## Net spin moment per atom and band gap for a set of crystals of space group R-3c that contain oxygen

The table below lists the net spin moment per atom and band gap of 7 crystals of space group R-3c that contain oxygen, all calculated with PBE+U in VASP. Before these calculations, all structures were relaxed with a different method, PBE.

| crystal | net moment per atom (μB) | band gap (eV) |
|---|---|---|
| FeCO3 | 0.00 | 0.000 |
| ScFeO3 | 1.00 | 0.606 |
| YFeO3 | 0.00 | 2.960 |
| YCrO3 | 0.00 | 3.233 |
| ScMnO3 | 0.80 | 0.000 |
| NiCO3 | 0.00 | 3.893 |
| Gd2O3 | 2.80 | 3.893 |

Averaged over the 3 crystals that contain iron, the band gap comes to 1.189 eV, compared with 2.755 eV for the rest of the table. A plot of the net spin moment per atom against the band gap would show the points scattered without a clear trend.